Using VASP with PBE, we obtained the density and volume per atom of 7 crystals that contain oxygen, listed below. The mean atomic mass is not a calculated result but follows directly from the formula.

```
crystal           density (g/cm³)  volume per atom (Å³)  mean atomic mass (u)
Li2ZnO2 (P-3m1)               4.1                   8.9                 22.25
BePd3O4 (P4/mmm)              7.1                  11.5                 49.03
ZnIn2O6 (P-3m1)               6.2                  11.6                 43.45
Zn2Ga2O3 (P3m1)               5.1                  14.8                 45.46
Na3LaO3 (Imm2)                3.5                  17.4                 36.55
SnBi2O5 (Cmcm)                7.3                  17.4                 77.08
KNbO2 (Immm)                  2.3                  29.3                 41.00
```

Crystals with a higher density tend to have a higher mean atomic mass as well. Li2ZnO2 and KNbO2 go against this trend: Li2ZnO2 has the higher density of the two (4.1 g/cm³ against 2.3 g/cm³), yet its mean atomic mass is lower (22.25 u against 41.00 u). Although its atoms are heavier, KNbO2 is the less dense of the two because they take up more room, with a volume per atom of 29.3 Å³ against 8.9 Å³ for Li2ZnO2. In this set, the density spans 2.3 g/cm³ (KNbO2) to 7.3 g/cm³ (SnBi2O5).

As is usual for PBE, volumes are slightly larger than measured and densities slightly lower.